For 8 films that contain aluminium, the density of states near the Fermi level and work function listed here were calculated with r2SCAN, using VASP. All structures had first been relaxed with PBE.

| crystal | crystal structure | film | DOS within 0.2 eV of the Fermi level (states/eV per atom) | work function (eV) |
|---|---|---|---|---|
| ZrAl(11-20) | WC type | 6.1 Å | 0.56 | 3.04 |
| MgAl2(010) | Cmmm | 18.9 Å | 0.39 | 3.84 |
| TiAl(10-10) | P-3m1 | 10.2 Å | 0.91 | 4.07 |
| Al3Pd2(0001) | P-3m1 | 10.4 Å | 0.20 | 4.10 |
| AlNi(10-10) | R-3m | 6.3 Å | 0.60 | 4.39 |
| Al6Co(010) | Immm | 9.4 Å | 0.48 | 4.47 |
| Al3CoNiAg(11-20) | P3m1 | 8.4 Å | 0.58 | 4.76 |
| AlCo(110) | CsCl type | 10.1 Å | 0.55 | 4.92 |

Here the density of states near the Fermi level and the work function appear to vary independently of each other.